This table holds calculated minimum direct gaps for 9 crystals that contain tin, obtained with PBE in GPAW 26.7.0. All structures had first been relaxed with r2SCAN. Unlike the other columns, the mean atomic mass was fixed by the formula alone.

\begin{tabular}{lrr}
\hline
crystal & minimum direct gap (eV) & mean atomic mass (u) \\
\hline
SrSnO3 (I4/mcm) & 1.89 & 50.87 \\
SiGeSnS6 (Cc) & 1.90 & 45.75 \\
HfSi2SnO8 (Imm2) & 3.02 & 40.11 \\
Cs2SnBr6 (Fm-3m) & 1.45 & 95.99 \\
Si3Ge4Sn (Pmm2) & 0.33 & 61.69 \\
SnSeS (Cc) & 1.64 & 76.58 \\
Sr2TiSnO6 (P4/mmm) & 2.38 & 43.78 \\
Ge2SnO6 (C222) & 2.59 & 40.00 \\
Si3SnO8 (Fmm2) & 3.59 & 27.58 \\
\hline
\end{tabular}

The smallest minimum direct gap in the table belonged to Si3Ge4Sn (0.33 eV), the largest to Si3SnO8 (3.59 eV). A larger minimum direct gap tended to go with a lower mean atomic mass. A counterexample was HfSi2SnO8 compared with Ge2SnO6. Its minimum direct gap of 3.02 eV exceeded the 2.59 eV of Ge2SnO6, but its mean atomic mass of 40.11 u was higher than the 40.00 u of Ge2SnO6. The mean minimum direct gap was 2.69 eV for the 5 crystals that contain oxygen, against 1.33 eV for the rest.